### Crystals that contain oxygen: elastic constant C12 and Young's modulus

Calculated values, rigid-ion Morse in LAMMPS 22 Jul 2025: elastic constant C12 and Young's modulus for 11 crystals that contain oxygen, one row per crystal. I took the mean atomic mass from the formula, not from the calculations.

| crystal | C12 (GPa) | mean atomic mass (u) | Young's modulus (GPa) |
|---|---|---|---|
| MgO (rock salt) | 105.1 | 20 | 253 |
| MgCoO2 (P3m1) | 111.3 | 29 | 87 |
| Sr3ZrTi2O9 (P4/mmm) | 96.4 | 40 | 254 |
| Zn2GeO4 (I-42d) | 101.2 | 38 | 108 |
| Mg3Co5O8 (P3m1) | 110.2 | 31 | 88 |
| Mg2ZrTiO6 (R3) | 125.8 | 28 | 185 |
| MgZn6O7 (R3m) | 119.6 | 38 | 102 |
| Zn2SiSnO6 (R-3) | 117.7 | 37 | 120 |
| ZrMn2SnO6 (R3) | 106.0 | 42 | 232 |
| Mg2GeO4 (I-42d) | 80.8 | 26 | 86 |
| Sc2ZnO4 (R3m) | 205.1 | 31 | 149 |

- Of all rows, Sc2ZnO4 shows the highest elastic constant C12, at 205.1 GPa. The lowest elastic constant C12 belongs to Mg2GeO4, at 80.8 GPa.
- I find no clear relation between the mean atomic mass and the elastic constant C12 in this table.
- Mean elastic constant C12: 135.9 GPa over the 4 crystals that contain zinc, 105.1 GPa over all others.